**Calculated outward shift of the neighbours, defect formation energy and maximum shift of a host atom for point defects in crystals that contain phosphorus**

VASP was used with PBEsol for all entries. The table holds outward shift of the neighbours, defect formation energy and maximum shift of a host atom. It covers 12 point defects in crystals that contain phosphorus.

```
crystal	crystal structure	defect	mean outward shift of neighbours (Å)	defect formation energy (eV)	max. shift of a host atom (Å)
Al2GaIn2P5	Cm	In vacancy (site 2 of 2), cell of 29 atoms	-0.425	4.25	0.759
GaAlP2	R3m	Al-on-P antisite (next to 1 Al and 3 Ga), cell of 28 atoms	0.123	3.54	0.178
AlGa3As3P	R3m	P vacancy, cell of 31 atoms	-0.115	3.00	0.548
Al2Ga2AsP3	Pm	As vacancy (next to 4 Ga), cell of 31 atoms	-0.153	2.96	0.366
Ga2AsP	F-43m	P-on-Ga antisite (next to 4 P), cell of 32 atoms	0.020	2.58	0.042
Ga5Sb2As2P	R3m	Ga vacancy (site 2 of 5), cell of 29 atoms	-0.487	2.12	2.020
In3AsPN	P3m1	P vacancy, cell of 23 atoms	-0.270	1.61	0.886
AlGaPN	Pmm2	P vacancy, cell of 31 atoms	-0.233	1.28	0.432
AlB3Sb2P2	Cmm2	P vacancy, cell of 31 atoms	-0.464	0.45	2.210
Li4CdP2	R-3m	Li-on-Cd antisite, cell of 28 atoms	-0.034	0.23	0.095
TaNbP4	Cm	Ta-on-Nb antisite, cell of 36 atoms	0.000	0.07	0.004
In2AsP	P3m1	As-on-P antisite, cell of 36 atoms	0.062	0.01	0.075
```

- A larger outward shift of the neighbours mostly goes with a smaller maximum shift of a host atom. The link is not strict.
- Not every pair fits. The Al-on-P antisite in GaAlP2 has the larger outward shift of the neighbours, 0.123 Å compared with 0.000 Å for the Ta-on-Nb antisite in TaNbP4. Its maximum shift of a host atom, 0.178 Å, is larger than the 0.004 Å of the Ta-on-Nb antisite in TaNbP4.
- The top value of the maximum shift of a host atom belongs to the P vacancy in AlB3Sb2P2: 2.210 Å. The bottom value belongs to the Ta-on-Nb antisite in TaNbP4: 0.004 Å.

All defects here carry no charge. Atoms are exchanged with the pure elements.